The following table gives the lattice parameter a and density for 10 crystals of space group P-43m. Every entry is the result of a Stillinger-Weber calculation performed with LAMMPS 22 Jul 2025.

| crystal | a (Å) | density (g/cm³) |
|---|---|---|
| Zn4SeS3 | 5.501 | 4.36 |
| CdHg3Te4 | 6.465 | 7.53 |
| Hg4Se3S | 6.026 | 8.13 |
| Cd4Se3S | 5.997 | 5.53 |
| Hg4TeS3 | 6.004 | 7.87 |
| CdHg3S4 | 5.853 | 6.98 |
| Zn4TeS3 | 5.615 | 4.55 |
| Zn4Se3S | 5.612 | 4.99 |
| ZnHg3S4 | 5.750 | 6.95 |
| Hg4Te3S | 6.306 | 8.06 |

- Looking down the table, I see that the crystals with a larger lattice parameter a mostly show a higher density too.
- A counterexample: CdHg3Te4 (lattice parameter a 6.465 Å, density 7.53 g/cm³) and Hg4Se3S (lattice parameter a 6.026 Å, density 8.13 g/cm³). The lattice parameter a of CdHg3Te4 is larger, yet its density is lower.
- Cd4Se3S and Hg4TeS3 have nearly the same lattice parameter a, 5.997 Å and 6.004 Å, but clearly different densities: 5.53 g/cm³ and 7.87 g/cm³.